**Calculated maximum atomic spin moments of crystals of three elements**

This exercise uses 16 crystals of three elements. Their maximum atomic spin moments come from calculations with SCAN in VASP. The crystal structures were relaxed beforehand with PBE. The mean atomic mass does not come from the calculations. It is found from the formula alone.

| crystal | structure | mean atomic mass (u) | max. spin moment of an atom (μB) |
|---|---|---|---|
| Li8VO6 | R-3 | 13.5 | 1.0 |
| Li6CoO4 | P4_2/nmc | 15.0 | 2.6 |
| VBO3 | R-3c | 21.9 | 1.9 |
| VCrO4 | Cmcm | 27.8 | 2.8 |
| GdB5C | P4mm | 31.9 | 6.8 |
| MgMnS2 | Cm | 35.8 | 4.4 |
| CdFe2O4 | spinel | 41.2 | 4.2 |
| Ni2SO | R-3m | 41.4 | 1.3 |
| TbVO4 | I4_1/amd | 45.6 | 5.9 |
| Nb3CrN4 | R-3m | 48.3 | 0.0 |
| CoNiCu2 | P4mm | 61.2 | 2.0 |
| PtIrO4 | Cmmm | 75.2 | 0.5 |
| Hf3NbFe8 | P3m1 | 89.6 | 2.4 |
| CoIrMo6 | Pm-3 | 103.4 | 1.8 |
| Fe2Ni3Au3 | P-4m2 | 109.8 | 3.4 |
| Eu2TeS | P4/mmm | 115.9 | 6.7 |

Compare the mean atomic mass with the maximum atomic spin moment. No clear pattern appears. GdB5C has the largest maximum atomic spin moment in the table, 6.8 μB. The smallest maximum atomic spin moment belongs to Nb3CrN4, with 0.0 μB.